Calculated mean nearest-neighbour distance, minimum optical phonon frequency and maximum zone-centre phonon frequency without LO shift of crystals that contain palladium

The mean nearest-neighbour distance, minimum optical phonon frequency and maximum zone-centre phonon frequency without LO shift of 15 crystals that contain palladium were computed at the SevenNet-0 level with SevenNet 0.13.0. The table below gives the results.

```
crystal             mean nearest-neighbour distance (Å)  min. optical phonon at Γ (cm⁻¹)  max. phonon at Γ, no LO shift (cm⁻¹)
LuPd3 (Cu3Au type)                               2.8905                            84.98                                149.84
Ni7Pd (Pmmm)                                     2.4580                            68.08                                302.24
Co10NiPd5 (Pm)                                   2.4816                            65.22                                246.21
NiPdGe2 (Pmn2_1)                                 2.4538                            58.58                                228.90
Mn5Pd3Pt2 (P2/m)                                 2.6930                            56.58                                217.73
Co3Pd (P-6m2)                                    2.4957                            55.21                                300.81
PdPtTeSe (Pmm2)                                  2.5050                            53.41                                213.15
YCdPd (P-62m)                                    2.8991                            48.67                                134.32
Ni2PdPt (P2/m)                                   2.6270                            46.48                                242.35
Pd2Pt2Si3Ge (Pm)                                 2.4650                            40.78                                320.11
Ni6Pd2SiGe7 (Pm)                                 2.3875                            38.16                                348.91
SrCdCuPd (F-43m)                                 3.0311                            16.72                                133.81
Ta3Pd8Si (P-6m2)                                 2.6234                           −53.91                                220.90
ZnPdO2 (Pmna)                                    2.0413                           −54.00                                546.58
PdSi2 (I4/mcm)                                   2.4169                          −144.10                                404.16
```

The mean nearest-neighbour distance was largest for SrCdCuPd, with 3.0311 Å, and smallest for ZnPdO2, with 2.0413 Å. Crystals with a larger mean nearest-neighbour distance mostly had a lower maximum zone-centre phonon frequency without LO shift. Co3Pd and NiPdGe2 went against this tendency. Co3Pd had the larger mean nearest-neighbour distance (2.4957 Å against 2.4538 Å), yet its maximum zone-centre phonon frequency without LO shift (300.81 cm⁻¹) was higher than that of NiPdGe2 (228.90 cm⁻¹).

Negative entries in the phonon table stood for imaginary frequencies, which indicated that the structure was not stable in this form. The calculations gave no information on whether each crystal can actually be made. Some of them exist only on paper.